## Effective hole mass and band gap of crystals of three elements, a worked exercise

Consider the following 6 crystals of three elements. Their effective hole mass and band gap were calculated using VASP at the optB86b-vdW level, and the results are given in the table. It should be borne in mind that the atomic positions and cell shapes come from a prior relaxation with r2SCAN+D3(BJ). The mean atomic mass column is obtained from the formula alone, not from the computed results.

| crystal | structure | hole mass (mₑ) | mean atomic mass (u) | band gap (eV) |
|---|---|---|---|---|
| HgPbTe2 | R3m | 0.410 | 165.75 | 0.39 |
| ZnSiSe3 | R-3 | 0.357 | 66.08 | 0.75 |
| InSbS | C2/m | 0.559 | 89.55 | 0.80 |
| WMo3S8 | Pmm2 | 0.749 | 60.68 | 0.88 |
| C8NCl4 | P-1 | 5.352 | 19.38 | 1.13 |
| H4C8N | P-1 | 3.054 | 8.78 | 1.41 |

The band gap and the effective hole mass broadly rise together: the crystals with a larger band gap are, for the most part, those with a larger effective hole mass. Compare ZnSiSe3 with HgPbTe2. The band gap of ZnSiSe3 is larger (0.75 eV against 0.39 eV), while its effective hole mass is smaller (0.357 mₑ against 0.410 mₑ).